A table of formation energy, estimated Vickers hardness and volume per atom for crystals of three elements

The table lists formation energy, estimated Vickers hardness and volume per atom for 12 crystals of three elements. All values were obtained from PET-OMat-S calculations in UPET.

```
crystal	structure	formation energy (eV/atom)	estimated Vickers hardness (GPa)	volume per atom (Å³)
Si5SnC6	P3m1	0.008	23.52	11.41
InB4P5	Cm	-0.170	14.36	13.89
Si8Ge3Sn	Cm	0.058	7.47	22.28
Si4Ge3Sn	P-43m	0.083	6.92	23.39
In6AsN5	P31m	0.062	6.81	17.84
Si3Ge2Sn	P3m1	0.101	6.47	23.82
Al3As2P	Cmc2_1	-0.526	6.38	22.58
Al3As2P	Cc	-0.528	6.27	22.60
GaInP2	P3m1	-0.289	5.63	23.64
Ga4SbAs3	P-43m	-0.261	5.31	25.35
Ga5Sb4As	Cm	-0.169	4.48	28.69
Al3GaSb4	P-43m	-0.144	4.38	30.20
```

A higher estimated Vickers hardness mostly goes with a smaller volume per atom, though not in every case. An exception is Si4Ge3Sn, whose estimated Vickers hardness of 6.92 GPa exceeds that of Al3As2P (Cmc2_1) (6.38 GPa), yet whose volume per atom (23.39 Å³) is larger than that of Al3As2P (Cmc2_1) (22.58 Å³).

A further exception is Si3Ge2Sn: its estimated Vickers hardness of 6.47 GPa is higher than the 6.27 GPa of Al3As2P (Cc), yet its volume per atom of 23.82 Å³ is larger than that of Al3As2P (Cc) (22.60 Å³). On average, estimated Vickers hardness is 4.95 GPa for the 4 crystals that contain gallium and 9.78 GPa for the rest. We find the lowest estimated Vickers hardness for Al3GaSb4, 4.38 GPa, and the highest for Si5SnC6, 23.52 GPa.